# Calculated elastic constant C11, Poisson's ratio and minimum optical phonon frequency of crystals that contain nickel

This table records the elastic constant C11, Poisson's ratio and minimum optical phonon frequency calculated for 13 crystals that contain nickel. VASP was used with PBEsol throughout.

```
crystal,C11 (GPa),Poisson's ratio,min. optical phonon at Γ (cm⁻¹)
NiCu2Hg (P4/mmm),205.29,0.33,105.67
Ni3Sb (Cu3Au type),274.01,0.34,149.39
InNiAu2 (I-4m2),174.10,0.42,91.59
LuNiBi (half-Heusler),186.66,0.25,133.06
HfAlNi2 (Heusler),237.83,0.36,116.55
YNi3 (Cu3Au type),194.96,0.31,108.46
NiPd (P4/nmm),317.06,0.33,118.92
NbNi4 (I4/m),316.35,0.34,184.28
NiPtRu2 (P3m1),488.88,0.33,75.71
NiPtSiGe (P4mm),201.20,0.35,88.54
NiCu3 (Cu3Au type),219.10,0.35,184.54
Ni2AgSn (Heusler),169.06,0.39,150.62
MgNi2O3 (P-3m1),324.13,0.29,162.13
```

The minimum optical phonon frequency ranged from 75.71 cm⁻¹ for NiPtRu2 to 184.54 cm⁻¹ for NiCu3. Sorting the crystals by minimum optical phonon frequency did not bring the elastic constants C11 into any clear order.